Calculated values: maximum shift of a host atom, defect formation energy and maximum atomic spin moment of point defects in crystals that contain nitrogen

The following table gives calculated maximum shift of a host atom, defect formation energy and maximum atomic spin moment for 6 point defects in crystals that contain nitrogen. The calculations used PBE as implemented in the unnamed plane-wave code.

```
crystal  crystal structure                                      defect  max. shift of a host atom (Å)  defect formation energy (eV)  max. spin moment of an atom (μB)
InAlN2               I-42d                In vacancy, cell of 31 atoms                          0.334                           5.2                               0.2
LiSiNO              Pca2_1                 N vacancy, cell of 31 atoms                          0.391                           5.3                               0.1
Si2GeN4               Imma                Ge vacancy, cell of 55 atoms                          0.136                           6.4                               0.4
AlN               wurtzite                Al vacancy, cell of 35 atoms                          0.222                           9.1                               0.4
TaAlN2O                 Cc                Al vacancy, cell of 39 atoms                          0.380                          10.4                               0.6
Hf5GeN8                I-4  Hf vacancy (site 1 of 2), cell of 27 atoms                          0.845                          11.0                               0.5
```

Among the crystals listed, the Hf vacancy in Hf5GeN8 has the highest defect formation energy, at 11.0 eV, and the In vacancy in InAlN2 the lowest defect formation energy, at 5.2 eV. The defect formation energy and the maximum atomic spin moment tend to rise together in this table. The N vacancy in LiSiNO has a higher defect formation energy than the In vacancy in InAlN2 (5.3 eV against 5.2 eV), yet its maximum atomic spin moment is smaller, at 0.1 μB against 0.2 μB. Defect energies are stated for neutral defects, with atoms exchanged against the pure elements.